Calculated maximum atomic spin moment, density of states near the Fermi level and degree of spin polarisation near the Fermi level of crystals of three elements

This table covers 10 crystals of three elements. For each it gives maximum atomic spin moment, density of states near the Fermi level and degree of spin polarisation near the Fermi level, as calculated with rev-vdW-DF2 using VASP.

```
crystal,max. spin moment of an atom (μB),DOS within 0.2 eV of the Fermi level (states/eV per atom),degree of spin polarisation (%)
NaFeH4 (Cmmm),1.840,0.51,87.71
ZrCrSe4 (P2/m),2.518,0.42,60.95
NbFeS4 (P2/m),0.899,0.55,46.36
TiMnSe3 (R3m),3.866,0.66,45.21
LaMnO3 (cubic perovskite),3.116,0.25,30.14
NiHgO4 (Amm2),0.168,0.51,16.71
ReMoSe4 (R3m),0.372,0.62,15.32
NbCrSe4 (P2/m),2.447,0.46,13.33
CuSnO2 (Imma),0.194,0.46,12.63
VFeBr6 (R3),3.542,1.45,5.24
```

The density of states near the Fermi level ranges from 0.25 states/eV per atom for LaMnO3 to 1.45 states/eV per atom for VFeBr6. The degree of spin polarisation near the Fermi level does not follow the density of states near the Fermi level in any clear way. The mean density of states near the Fermi level is 0.84 states/eV per atom for the 3 crystals that contain iron and 0.48 states/eV per atom for the rest.